### Calculated formation energy, bulk modulus, density of states near the Fermi level and lattice parameter a for crystals with the cubic Laves structure

Here are 6 crystals with the cubic Laves structure with their formation energy, bulk modulus, density of states near the Fermi level and lattice parameter a. The values come from LDA calculations run in VASP.

| crystal | formation energy (eV/atom) | bulk modulus (GPa) | DOS within 0.2 eV of the Fermi level (states/eV per atom) | a (Å) |
|---|---|---|---|---|
| YAg2 | −0.2235 | 99.0 | 0.87 | 7.8087 |
| CaLi2 | −0.0135 | 18.0 | 0.86 | 8.4988 |
| Li2Y | 0.1198 | 27.6 | 0.86 | 8.0535 |
| YPt2 | −1.1290 | 197.1 | 0.55 | 7.5507 |
| Li2Mg | −0.0133 | 24.5 | 0.54 | 7.6447 |
| YNi2 | −0.4695 | 145.8 | 0.47 | 6.9897 |

There is a general tendency for the bulk modulus to be lower where the lattice parameter a is larger, with some exceptions. It doesn't hold for YAg2 and Li2Mg. With 7.8087 Å against 7.6447 Å, YAg2 has the larger lattice parameter a of the two, yet its bulk modulus (99.0 GPa) is higher than that of Li2Mg (24.5 GPa). The lattice parameter a ranges from 6.9897 Å for YNi2 up to 8.4988 Å for CaLi2. Split the table by whether the crystals contain lithium: the 3 that do average 8.0657 Å in lattice parameter a, the others 7.4497 Å.